For this screening we calculated the outward shift of the neighbours and defect formation energy of 13 phosphorus vacancies using PET-OMat-S as implemented in UPET 0.3.1, and the results are collected in the table.

| crystal | crystal structure | defect | mean outward shift of neighbours (Å) | defect formation energy (eV) |
|---|---|---|---|---|
| BP | zinc blende | P vacancy, cell of 53 atoms | 0.1 | 5.604 |
| Al3As2P | P3m1 | P vacancy, cell of 23 atoms | −0.1 | 3.870 |
| GaAlP2 | P3m1 | P vacancy (next to 3 Al and 1 Ga), cell of 35 atoms | −0.1 | 3.623 |
| AlIn5SbAs3P2 | P1 | P vacancy (next to 1 Al and 3 In), cell of 35 atoms | −0.1 | 2.479 |
| Al3GaIn2P6 | Cm | P vacancy (site 4 of 4), cell of 35 atoms | −0.1 | 2.413 |
| AlGa2In3P6 | Pm | P vacancy (site 1 of 6), cell of 23 atoms | −0.1 | 2.330 |
| GaIn2SbP2 | P3m1 | P vacancy (next to 1 Ga and 3 In), cell of 23 atoms | −0.2 | 2.111 |
| GaInAsP | Cm | P vacancy (site 1 of 3), cell of 23 atoms | −0.1 | 2.093 |
| Ga3In3AsP5 | P3m1 | P vacancy (site 4 of 5), cell of 35 atoms | −0.2 | 2.002 |
| WP | WC type | P vacancy, cell of 35 atoms | 0.0 | 1.843 |
| In4SbAsP2 | R3m | P vacancy (site 1 of 2), cell of 31 atoms | −0.2 | 1.737 |
| SrCd2SbP | P3m1 | P vacancy, cell of 29 atoms | −0.1 | 1.673 |
| BeGeAsP | Pm | P vacancy (next to 3 Be and 1 Ge), cell of 31 atoms | 0.3 | 1.596 |

Across this set, knowing the outward shift of the neighbours of a crystal says little about its defect formation energy. The highest defect formation energy belongs to the P vacancy in BP and the lowest defect formation energy to the P vacancy in BeGeAsP, with 5.604 eV and 1.596 eV respectively.

The defects are neutral, and their energies refer to atoms exchanged with the pure elements.